Calculated work function and density of states near the Fermi level, films that contain silicon

Here we collect work function and density of states near the Fermi level of 8 films that contain silicon, each value calculated with PBE using VASP. We take structures that were relaxed beforehand with PBEsol, not with the method of these calculations.

```
crystal           crystal structure                    film  work function (eV)  DOS within 0.2 eV of the Fermi level (states/eV per atom)
TaSi3C4(11-20)                 P3m1                   7.8 Å                4.22                                                        0.2
Si2GeC(100)                   P-4m2                   5.2 Å                4.72                                                        0.3
TiWSi2(100)                    Imm2                   9.3 Å                3.91                                                        0.5
MoSiGe(100)                    Pnma                   6.2 Å                4.86                                                        0.6
TiNiSi4(11-20)                 R-3m                   5.5 Å                4.62                                                        0.6
VSi2(0001)                   P6_222                   4.2 Å                4.33                                                        0.8
Ba6SiGe3Sb2(010)                  –  8 Å, Sb at the surface                3.17                                                        0.9
Ti2ZnSi(110)                   Pmmm                   6.7 Å                4.25                                                        1.2
```

The work function and the density of states near the Fermi level vary here without any clear connection. MoSiGe(100) has the largest work function in the table, at 4.86 eV, and Ba6SiGe3Sb2(010) the smallest, at 3.17 eV. TaSi3C4(11-20) and Ti2ZnSi(110) have nearly the same work function (4.22 eV and 4.25 eV), but their density of states near the Fermi level differs clearly: 0.2 states/eV per atom against 1.2 states/eV per atom.